### Work function and density of states near the Fermi level in a set of films with (11-20) faces

This section reports calculated values of the work function and density of states near the Fermi level for 7 films with (11-20) faces. All calculations were carried out in SIESTA 5.4.2 at the vdW-DF level. The underlying structures are those obtained from an earlier relaxation with PBE.

```
crystal           crystal structure    film  work function (eV)  DOS within 0.2 eV of the Fermi level (states/eV per atom)
Al2CuAg(11-20)                  R3m   7.2 Å               4.130                                                      0.315
Ti2CN(11-20)                   R-3m   7.6 Å               3.416                                                      0.348
MoSiC2(11-20)                  P3m1   6.2 Å               4.579                                                      0.364
ZrHfCN(11-20)                   R3m   9.8 Å               2.932                                                      0.389
NbN(11-20)                  WC type   8.9 Å               3.745                                                      0.572
ZrAl(11-20)                 WC type  10.8 Å               2.848                                                      0.763
Co2NiSiGe(11-20)              P-6m2   3.8 Å               4.423                                                      1.008
```

The work function and the density of states near the Fermi level do not appear to be related in any systematic way for these crystals.